Below are Young's modulus, elastic constant C11 and lattice parameter a of 12 crystals of space group P-6m2 that contain nitrogen. All values were calculated in SevenNet with SevenNet-l3i5.

| crystal | Young's modulus (GPa) | C11 (GPa) | a (Å) |
|---|---|---|---|
| Sc2Co2N3Cl3 | 54 | 215 | 3.484 |
| Sc2NiGeN4 | 69 | 185 | 3.348 |
| HfNbN2 | 334 | 439 | 3.092 |
| Zr2Ta3NbN6 | 376 | 479 | 3.047 |
| Hf2Ta3NbN6 | 361 | 478 | 3.040 |
| HfVN2 | 313 | 416 | 3.017 |
| TiNb2CN2 | 279 | 370 | 2.996 |
| TiNbN2 | 319 | 537 | 2.992 |
| Ti2Ta3NbN6 | 326 | 523 | 2.980 |
| Nb2WCN2 | 197 | 428 | 2.970 |
| Ta2MoN3 | 336 | 523 | 2.945 |
| HfWN2 | 281 | 496 | 2.922 |

Crystals with a higher Young's modulus mostly have a higher elastic constant C11. Compared with TiNbN2, Zr2Ta3NbN6 has the higher Young's modulus (376 GPa against 319 GPa), yet its elastic constant C11 of 479 GPa is lower than the 537 GPa of TiNbN2. The tendency fails for HfNbN2 and HfWN2 too: although the Young's modulus of HfNbN2 (334 GPa) is higher than that of HfWN2 (281 GPa), its elastic constant C11 (439 GPa) is lower than that of HfWN2 (496 GPa). The mean Young's modulus is 350 GPa among the 4 crystals that contain tantalum and 231 GPa among the others.